# Band gap, ionisation energy and electron affinity computed for a set of films with (110) faces

Below are calculated band gap, ionisation energy and electron affinity for 13 films with (110) faces. The method throughout is PBE0@PBE, and the code is GPAW 26.7.0. Before these calculations, all structures had been relaxed with r2SCAN.

| crystal | crystal structure | film | band gap (eV) | ionisation energy (eV) | electron affinity (eV) |
|---|---|---|---|---|---|
| AlN(110) | zinc blende | 9.3 Å | 4.6 | 6.974 | 2.326 |
| SiC(110) | zinc blende | 9.2 Å, H-capped | 3.6 | 6.041 | 2.422 |
| CaSe(110) | rock salt | 10.4 Å | 3.5 | 5.265 | 1.746 |
| SrSe(110) | rock salt | 8.8 Å | 3.5 | 5.212 | 1.738 |
| ZrGeTe4(110) | Cmc2_1 | 3.9 Å | 2.8 | 5.816 | 3.010 |
| Cs2PtF6(110) | Fm-3m | 12.7 Å | 5.4 | 8.490 | 3.106 |
| Ge2N2O(110) | Cmc2_1 | 19.7 Å | 4.4 | 7.899 | 3.532 |
| RbBr(110) | rock salt | 7.4 Å | 5.4 | 6.583 | 1.195 |
| BN(110) | zinc blende | 5.1 Å | 4.7 | 7.767 | 3.024 |
| GaN(110) | zinc blende | 8.0 Å | 3.4 | 6.954 | 3.521 |
| MgO(110) | rock salt | 19.3 Å | 4.5 | 6.381 | 1.868 |
| Ga2SeS(110) | Pmn2_1 | 10.4 Å | 2.9 | 6.409 | 3.512 |
| SiO2(110) | I-42d | 8.8 Å | 6.4 | 9.898 | 3.487 |

Where the band gap is larger, the ionisation energy is usually higher too. An exception to watch for is RbBr(110). Its band gap of 5.4 eV is above the 4.4 eV of Ge2N2O(110), and still its ionisation energy (6.583 eV) is lower than that of Ge2N2O(110) (7.899 eV). If we take only the 3 crystals that contain selenium, the ionisation energy averages 5.629 eV. Over the remaining crystals it averages 7.280 eV.